We calculated the minimum direct gaps of 13 crystals of three elements. The method was RPBE, and the program was PySCF. The results are in the table. The crystal structures had been relaxed with PBE before these calculations. Unlike the other columns, the mean atomic mass was not computed. It was derived from the formula.

| crystal | structure | mean atomic mass (u) | minimum direct gap (eV) |
|---|---|---|---|
| HfGeO4 | P-4m2 | 53 | 0.9 |
| Zn5Hg3S8 | P3m1 | 74 | 0.6 |
| Sc2AlN3 | P-3m1 | 26 | 1.9 |
| Al2GaN3 | Cmc2_1 | 28 | 3.3 |
| Sc2GaN3 | P-3m1 | 34 | 2.1 |
| PbBrCl | P4/nmm | 108 | 3.0 |
| HfSiO4 | P-4m2 | 45 | 2.2 |
| CsRbCl2 | P4/mmm | 72 | 5.2 |
| HfPbO3 | cubic perovskite | 87 | 2.4 |
| PbIBr | P4/nmm | 138 | 1.9 |
| PbBrF | P4/nmm | 102 | 2.3 |
| BaSc2Si2 | P4mm | 57 | 0.8 |
| KMgF3 | cubic perovskite | 24 | 7.7 |

Mean atomic mass and minimum direct gap showed no clear relation in this table.